**Computed minimum direct gaps for crystals of three elements**

Calculations with MS2 in GPAW gave the minimum direct gaps of 17 crystals of three elements, which are listed in the table. The geometries came from an earlier relaxation with PBEsol. Mean atomic masses were taken from the chemical formulas, not from the calculations.

| crystal | structure | minimum direct gap (eV) | mean atomic mass (u) |
|---|---|---|---|
| TaNbSe5 | Pmm2 | 0.899 | 96 |
| SrZrO3 | Pnma | 4.172 | 45 |
| ZrSiO4 | I4_1/amd | 5.387 | 31 |
| Si3SnO8 | C2/m | 3.898 | 28 |
| NaInF4 | R-3m | 4.838 | 36 |
| NaInSe2 | R-3m | 1.680 | 74 |
| ZrSi2O6 | C222 | 5.606 | 27 |
| PbZrO3 | cubic perovskite | 2.405 | 69 |
| Ge2CO6 | C2 | 4.266 | 28 |
| NaLi2H3 | P-3m1 | 4.363 | 7 |
| ScAlN2 | P3m1 | 3.592 | 25 |
| ZrTiO4 | C2/m | 3.804 | 34 |
| RbLuO2 | R-3m | 3.881 | 73 |
| AlIn3N4 | P3m1 | 0.273 | 53 |
| CsRbO2 | Imm2 | 2.408 | 63 |
| RbInBr4 | P2_1/c | 2.535 | 87 |
| NaTaO3 | R3c | 2.958 | 50 |

In general, the minimum direct gap was smaller where the mean atomic mass was higher. NaInF4 (mean atomic mass 36 u, minimum direct gap 4.838 eV) and ScAlN2 (mean atomic mass 25 u, minimum direct gap 3.592 eV) did not fit: the crystal with the higher mean atomic mass had the larger minimum direct gap. A further departure was recorded for RbInBr4 relative to AlIn3N4. Its mean atomic mass was higher (87 u against 53 u), and its minimum direct gap was nevertheless larger (2.535 eV against 0.273 eV). ZrSi2O6 had the largest minimum direct gap, at 5.606 eV, and AlIn3N4 the smallest, at 0.273 eV. The mean minimum direct gap was 4.964 eV for the 3 crystals that contain silicon and 3.005 eV for all other entries. With an almost equal mean atomic mass, at 74 u and 73 u, NaInSe2 and RbLuO2 still differed in the minimum direct gap, at 1.680 eV and 3.881 eV.